Here are 9 point defects in crystals that contain tellurium, with their maximum shift of a host atom and outward shift of the neighbours as calculated with rev-vdW-DF2 using Quantum ESPRESSO 7.5.

| crystal | crystal structure | defect | max. shift of a host atom (Å) | mean outward shift of neighbours (Å) |
|---|---|---|---|---|
| WMoTe2Se2 | P3m1 | W-on-Mo antisite, cell of 24 atoms | 0.01 | 0.00 |
| WTe2 | P6_3/mmc | Te vacancy, +2.4% biaxial strain in the (0001) plane, cell of 23 atoms | 0.21 | -0.17 |
| BiSb3Te3Se3 | R3m | Sb vacancy (site 3 of 3), cell of 29 atoms | 0.22 | 0.12 |
| Ge2Sb2Te5 | P-3m1 | Ge vacancy, cell of 35 atoms | 0.32 | -0.03 |
| GeBi4Te7 | P-3m1 | Ge-on-Bi antisite (site 2 of 2), cell of 36 atoms | 0.17 | -0.11 |
| TiMoTe4 | P-6m2 | Mo-on-Ti antisite, +1.5% biaxial strain in the (0001) plane, cell of 24 atoms | 0.02 | -0.02 |
| GeSb2Te2Se2 | R3m | Te vacancy (3-fold site), cell of 27 atoms | 0.32 | 0.21 |
| TaMoTe2Se2 | P3m1 | Se vacancy (next to 3 Mo), cell of 23 atoms | 0.05 | -0.01 |
| NbMoTeSe3 | P3m1 | Mo-on-Nb antisite, cell of 24 atoms | 0.10 | -0.05 |

Split the table in two. The 4 crystals that contain molybdenum average 0.05 Å in maximum shift of a host atom, the remainder 0.25 Å. Whatever connection there may be between maximum shift of a host atom and outward shift of the neighbours, it does not show up in these numbers.